The table lists 7 crystals that contain aluminium together with their electronic permittivity, static permittivity and minimum optical phonon frequency. All values were calculated with PBEsol in the unnamed plane-wave code.

```
crystal	structure	electronic relative permittivity	static relative permittivity	min. optical phonon at Γ (cm⁻¹)
CaAlAsO	P6_3mc	6.595	12.70	75.5
AlCu2BSe4	I-4	9.118	10.67	65.7
AlInO3	P6_3/mmc	4.003	10.58	91.8
GaAlN2	Pmc2_1	5.163	9.49	140.1
CaAlNO	Pmc2_1	4.280	9.57	125.7
AlBP2	R3m	9.934	11.04	128.7
GaAlN2	C2/m	6.508	30.10	156.9
```

For the minimum optical phonon frequency, the two ends of the range are GaAlN2 (C2/m) and AlCu2BSe4. GaAlN2 (C2/m) sits at the top with 156.9 cm⁻¹, and AlCu2BSe4 sits at the bottom with 65.7 cm⁻¹. We find no clear trend connecting electronic permittivity and minimum optical phonon frequency for these crystals. A useful pair is CaAlAsO and GaAlN2 (C2/m). Their electronic permittivity is almost equal (6.595 and 6.508), but the minimum optical phonon frequency is 75.5 cm⁻¹ for CaAlAsO and 156.9 cm⁻¹ for GaAlN2 (C2/m). The 3 crystals that contain nitrogen have a mean minimum optical phonon frequency of 140.9 cm⁻¹. For the rest, the mean is 90.4 cm⁻¹.

Not every crystal in this list is known to be makeable. Calculations like these do not settle that question, and some of the crystals exist only on paper.